## Calculated elastic constant C13 and maximum zone-centre phonon frequency without LO shift of crystals of space group R3m

This table covers 12 crystals of space group R3m. For each, it gives the elastic constant C13 and maximum zone-centre phonon frequency without LO shift. We calculated them with PET-OMAD-S+D3(BJ) in UPET.

| crystal | C13 (GPa) | max. phonon at Γ, no LO shift (cm⁻¹) |
|---|---|---|
| In5SbP4 | 40 | 334.61 |
| BiSb3S6 | 34 | 301.45 |
| Zn4CdTe2Se3 | 38 | 240.89 |
| Zn4CdS5 | 49 | 361.88 |
| Y2ScGaN4 | 100 | 639.52 |
| Ga6InN7 | 92 | 727.04 |
| ZrSiC2 | 105 | 775.72 |
| Al4In3As4P3 | 41 | 390.76 |
| Y2Al2In3N7 | 101 | 652.05 |
| YAl2InN4 | 67 | 704.07 |
| Zn5TeS4 | 44 | 350.19 |
| Al2SeS | 12 | 481.03 |

The maximum zone-centre phonon frequency without LO shift and the elastic constant C13 tend to rise together. A higher maximum zone-centre phonon frequency without LO shift usually goes with a higher elastic constant C13. An exception is Al2SeS. Its maximum zone-centre phonon frequency without LO shift of 481.03 cm⁻¹ is higher than the 334.61 cm⁻¹ of In5SbP4. Its elastic constant C13 of 12 GPa is lower than the 40 GPa of In5SbP4. Among these crystals, 4 contain nitrogen. Their mean maximum zone-centre phonon frequency without LO shift is 680.67 cm⁻¹. For the rest it is 404.57 cm⁻¹. In this table, the maximum zone-centre phonon frequency without LO shift of ZrSiC2 is the highest, at 775.72 cm⁻¹. That of Zn4CdTe2Se3 is the lowest, at 240.89 cm⁻¹.